### Calculated band gap and maximum atomic spin moment for sheets that contain sulfur

This table covers 8 sheets that contain sulfur. Its columns give the band gap and maximum atomic spin moment. The numbers come from r2SCAN calculations run in VASP. The structures used here were not relaxed with the same method. They were relaxed beforehand with PBE.

```json
[
  {"crystal": "FeNiS2", "band gap (eV)": 0.0, "max. spin moment of an atom (μB)": 2.9},
  {"crystal": "CrCo3S4Br4", "band gap (eV)": 0.2, "max. spin moment of an atom (μB)": 2.9},
  {"crystal": "ZrTiMoS6", "band gap (eV)": 0.0, "max. spin moment of an atom (μB)": 1.6},
  {"crystal": "HfVSe3S", "band gap (eV)": 0.0, "max. spin moment of an atom (μB)": 1.4},
  {"crystal": "NiPS3", "band gap (eV)": 0.8, "max. spin moment of an atom (μB)": 1.4},
  {"crystal": "NiPSe2S", "band gap (eV)": 0.6, "max. spin moment of an atom (μB)": 1.3},
  {"crystal": "V2SnS6", "band gap (eV)": 0.0, "max. spin moment of an atom (μB)": 1.2},
  {"crystal": "ZrTiVS6", "band gap (eV)": 0.0, "max. spin moment of an atom (μB)": 1.2}
]
```

Does the band gap depend on the maximum atomic spin moment here? The table gives no clear sign of it. Some crystals contain vanadium. There are 3 of them. On average, their maximum atomic spin moment is 1.3 μB. For the others, the average is 2.0 μB.